Films with (001) faces compared by surface energy and work function

Using the unnamed code with r2SCAN, surface energy and work function were calculated for 17 films with (001) faces. The table gives the results.

```json
[
  {"crystal": "RuP3(001)", "crystal structure": "P-1", "film": "18.1 Å", "surface energy (J/m²)": 1.88, "work function (eV)": 5.228},
  {"crystal": "Y(001)", "crystal structure": "fcc", "film": "10.0 Å", "surface energy (J/m²)": 0.99, "work function (eV)": 2.661},
  {"crystal": "ZrTi2N3(001)", "crystal structure": "Immm", "film": "9.3 Å", "surface energy (J/m²)": 3.00, "work function (eV)": 3.239},
  {"crystal": "NbC(001)", "crystal structure": "rock salt", "film": "4.5 Å", "surface energy (J/m²)": 1.65, "work function (eV)": 3.279},
  {"crystal": "HfN(001)", "crystal structure": "rock salt", "film": "9.0 Å", "surface energy (J/m²)": 1.72, "work function (eV)": 2.219},
  {"crystal": "AlAs(001)", "crystal structure": "rock salt", "film": "10.5 Å", "surface energy (J/m²)": 0.43, "work function (eV)": 4.959},
  {"crystal": "WMo2Si6(001)", "crystal structure": "C222", "film": "6.6 Å", "surface energy (J/m²)": 2.10, "work function (eV)": 4.235},
  {"crystal": "TiW(001)", "crystal structure": "P2_1/m", "film": "20.5 Å", "surface energy (J/m²)": 2.49, "work function (eV)": 3.419},
  {"crystal": "Pd(001)", "crystal structure": "fcc", "film": "17.6 Å", "surface energy (J/m²)": 1.75, "work function (eV)": 5.097},
  {"crystal": "YbS(001)", "crystal structure": "rock salt", "film": "17.0 Å", "surface energy (J/m²)": 0.66, "work function (eV)": 2.478},
  {"crystal": "Sr2AlO4(001)", "crystal structure": "I4/mmm", "film": "12.4 Å", "surface energy (J/m²)": 0.67, "work function (eV)": 4.234},
  {"crystal": "Ti(001)", "crystal structure": "fcc", "film": "10.1 Å", "surface energy (J/m²)": 1.75, "work function (eV)": 3.972},
  {"crystal": "YbTe(001)", "crystal structure": "rock salt", "film": "9.3 Å", "surface energy (J/m²)": 0.43, "work function (eV)": 2.839},
  {"crystal": "SrSi2(001)", "crystal structure": "P4_332", "film": "4.9 Å", "surface energy (J/m²)": 0.90, "work function (eV)": 3.310},
  {"crystal": "Au2Pd(001)", "crystal structure": "I4/mmm", "film": "6.0 Å", "surface energy (J/m²)": 1.13, "work function (eV)": 5.185},
  {"crystal": "RhGe(001)", "crystal structure": "P2_13", "film": "4.8 Å", "surface energy (J/m²)": 1.18, "work function (eV)": 4.524},
  {"crystal": "Ni3Se4(001)", "crystal structure": "C2/m", "film": "15.8 Å", "surface energy (J/m²)": 0.93, "work function (eV)": 5.391}
]
```

WMo2Si6(001) and Sr2AlO4(001) have nearly the same work function (4.235 eV and 4.234 eV) but clearly different surface energies: 2.10 J/m² and 0.67 J/m². Within this set, the surface energy cannot be read off from the work function. Splitting the table, the 3 crystals that contain titanium give a mean surface energy of 2.41 J/m², and the remaining ones 1.17 J/m².